### Computed minimum direct gaps across crystals that contain zirconium

Runs with r2SCAN0 in VASP give the minimum direct gaps of 6 crystals that contain zirconium shown below. Structure relaxation precedes these calculations and uses LDA. The atomic mass column needs no calculation. Each value derives from the formula.

| crystal | structure | mean atomic mass (u) | minimum direct gap (eV) |
|---|---|---|---|
| Mg2ZrGeO6 | R3 | 31 | 7.200 |
| Sr2ZrTiO6 | Fm-3m | 41 | 5.164 |
| SrZrO3 | cubic perovskite | 45 | 6.481 |
| Ba2ZrTiO6 | Fm-3m | 51 | 5.064 |
| ZrTiPb2O6 | P4mm | 65 | 4.315 |
| ZrTiPb2O6 | I4mm | 65 | 4.990 |

The minimum direct gap is largest for Mg2ZrGeO6, at 7.200 eV, and smallest for ZrTiPb2O6 (P4mm), at 4.315 eV. Sorting by mean atomic mass roughly reverses the order by minimum direct gap: the higher the mean atomic mass, the smaller the minimum direct gap, on the whole. Exceptions exist, among them SrZrO3 and Sr2ZrTiO6. The mean atomic mass of SrZrO3 is higher (45 u versus 41 u), while its minimum direct gap is larger (6.481 eV versus 5.164 eV).